**Calculated effective hole mass and minimum direct gap of sheets that contain sulfur**

The values below are effective hole mass and minimum direct gap of 7 sheets that contain sulfur, computed with LDA (VWN) as implemented in FLEUR. Before these calculations, all structures had been relaxed with PBE+D3(BJ).

\begin{tabular}{lrrr}
\hline
crystal & form & hole mass (mₑ) & minimum direct gap (eV) \\
\hline
Sb2S3 & 2 layers & 0.9 & 0.42 \\
PtS2 & 3 layers & 1.0 & 1.03 \\
SnS2 & single layer & 0.4 & 1.66 \\
MoSeS & single layer & 0.7 & 1.68 \\
MoS2 & single layer & 0.6 & 1.78 \\
WSeS & single layer & 0.5 & 1.80 \\
WS2 & single layer & 0.4 & 1.91 \\
\hline
\end{tabular}

Where the effective hole mass is larger, the minimum direct gap is usually smaller. MoS2 has a larger effective hole mass than SnS2 (0.6 mₑ against 0.4 mₑ), yet its minimum direct gap is larger: 1.78 eV against 1.66 eV.